**Gap between filled and empty levels, substitution energy and maximum atomic spin moment of carbon-doped crystals**

Below are 11 carbon-doped crystals with their gap between filled and empty levels, substitution energy and maximum atomic spin moment, calculated with r2SCAN using GPAW.

```
crystal	crystal structure	defect	gap between filled and empty levels (eV)	substitution energy (eV)	max. spin moment of an atom (μB)
Ge3N4	I-43d	C-doped, cell of 28 atoms	1.6	2.19	0.27
Si2GeN4	R3m	C-doped, cell of 28 atoms	0.0	3.79	0.22
Si3N4	I-43d	C-doped, cell of 28 atoms	1.7	3.08	0.25
SiGe5N8	Pm	C-doped, cell of 28 atoms	1.3	2.78	0.27
Si5GeN8	Cc	C-doped, cell of 28 atoms	1.3	3.53	0.25
AlBN2	Pm	C-doped, cell of 32 atoms	0.8	3.42	0.22
YScInN3	Cm	C-doped, cell of 24 atoms	0.0	3.72	0.17
Y2PF3	Cmmm	C-doped, cell of 24 atoms	1.1	3.63	0.23
Si3Ge3N8	Pm	C-doped, cell of 28 atoms	1.3	3.15	0.25
YScAlInN4	Cm	C-doped, cell of 32 atoms	0.6	3.60	0.19
Sn3N4	P31c	C-doped, cell of 28 atoms	0.8	2.69	0.27
```

There is a clear tendency here. Where the maximum atomic spin moment is larger, the gap between filled and empty levels is usually larger too. The tendency does not hold for C-doped SiGe5N8 and C-doped Si3N4. With 0.27 μB, C-doped SiGe5N8 has a larger maximum atomic spin moment than C-doped Si3N4 (0.25 μB), while its gap between filled and empty levels, 1.3 eV, is smaller than that of C-doped Si3N4 (1.7 eV). The mean gap between filled and empty levels is 0.6 eV among the 3 crystals that contain yttrium and 1.1 eV among the others. These energies are for neutral defects, taking the pure elements as the source and sink of atoms.